**Work function, density of states near the Fermi level and surface energy of films with (11-20) faces that contain molybdenum: calculated values**

Each row of the table is one of 10 films with (11-20) faces that contain molybdenum. The columns give work function, density of states near the Fermi level and surface energy, calculated with PBE and the program Quantum ESPRESSO 7.5.

```
crystal,crystal structure,film,work function (eV),DOS within 0.2 eV of the Fermi level (states/eV per atom),surface energy (J/m²)
MoPH(11-20),P-6m2,9.1 Å,4.8,0.4,1.6
MoSi3C4(11-20),P3m1,7.8 Å,4.8,0.3,2.2
WMoN2(11-20),P6_3/mmc,4.3 Å,4.2,0.5,2.4
TiNb2MoN4(11-20),P-6m2,7.3 Å,3.7,0.7,2.4
NbMoN2(11-20),P6_3/mmc,5.8 Å,3.9,0.9,2.5
HfMoCN(11-20),P3m1,9.0 Å,4.0,0.6,2.5
Nb2MoCN2(11-20),P-6m2,5.9 Å,4.1,0.7,2.6
RuMo(11-20),WC type,4.2 Å,4.1,1.4,2.6
HfMoC(11-20),P3m1,7.8 Å,3.4,0.8,2.7
W6Mo(11-20),R-3,6.0 Å,4.5,1.1,3.6
```

The density of states near the Fermi level and the surface energy go roughly hand in hand here. A higher density of states near the Fermi level generally comes with a higher surface energy. NbMoN2(11-20) and Nb2MoCN2(11-20) run against this tendency. Although NbMoN2(11-20) has the higher density of states near the Fermi level (0.9 states/eV per atom, compared with 0.7 states/eV per atom for Nb2MoCN2(11-20)), its surface energy of 2.5 J/m² is lower than the 2.6 J/m² of Nb2MoCN2(11-20). Look at the column for the density of states near the Fermi level. Its largest entry, 1.4 states/eV per atom, is that of RuMo(11-20). Its smallest entry, 0.3 states/eV per atom, is that of MoSi3C4(11-20).